**Change in volume per atom, substitution energy and distance to the site's neighbours in nitrogen-doped crystals**

Calculations with MACE-MPA-0 in MACE provide the change in volume per atom, substitution energy and distance to the site's neighbours of the 12 nitrogen-doped crystals compiled below.

```
crystal    crystal structure                     defect  change in volume (%)  substitution energy (eV)  mean distance to neighbours (Å)
La4Se3S                Pm-3m  N-doped, cell of 32 atoms                -1.251                       2.2                            2.718
HfTa2C3                 Immm  N-doped, cell of 30 atoms                -0.262                      -1.1                            2.285
ScTaC2                  R-3m  N-doped, cell of 28 atoms                -0.709                      -1.9                            2.281
ZrHf3O8                   P1  N-doped, cell of 24 atoms                 0.613                       5.1                            2.103
LaSc2RuO6                 R3  N-doped, cell of 40 atoms                -0.140                       3.4                            2.100
SrAg4PbO4                 C2  N-doped, cell of 30 atoms                -0.541                       3.6                            2.050
ZrCd2O4               spinel  N-doped, cell of 28 atoms                 0.485                       4.2                            2.042
LiTi2O4                 Imm2  N-doped, cell of 35 atoms                 0.487                       2.6                            1.999
SiC                 wurtzite  N-doped, cell of 36 atoms                -0.555                      -1.0                            1.948
Ba2ScTaO6             P4/mmm  N-doped, cell of 40 atoms                 0.157                       4.4                            1.889
Sr2Cu3O5                Cmmm  N-doped, cell of 40 atoms                 0.071                       3.6                            1.883
Ca3SiO5                  R3m  N-doped, cell of 27 atoms                 0.130                       4.7                            1.713
```

With 0.613 %, N-doped ZrHf3O8 shows the largest change in volume per atom of the crystals listed, whereas N-doped La4Se3S shows the smallest change in volume per atom, -1.251 %. A higher substitution energy generally goes with a larger change in volume per atom in this set. The tendency does not hold for N-doped Ca3SiO5 relative to N-doped LiTi2O4: with 4.7 eV against 2.6 eV, N-doped Ca3SiO5 has the higher substitution energy, but its change in volume per atom of 0.130 % is smaller than that of N-doped LiTi2O4, 0.487 %. Another exception is found in N-doped La4Se3S relative to N-doped HfTa2C3: the substitution energy is higher for N-doped La4Se3S (2.2 eV versus -1.1 eV), whereas the change in volume per atom is smaller for N-doped La4Se3S (-1.251 % versus -0.262 %). The 8 crystals that contain oxygen have a mean change in volume per atom of 0.158 %, the others one of -0.694 %.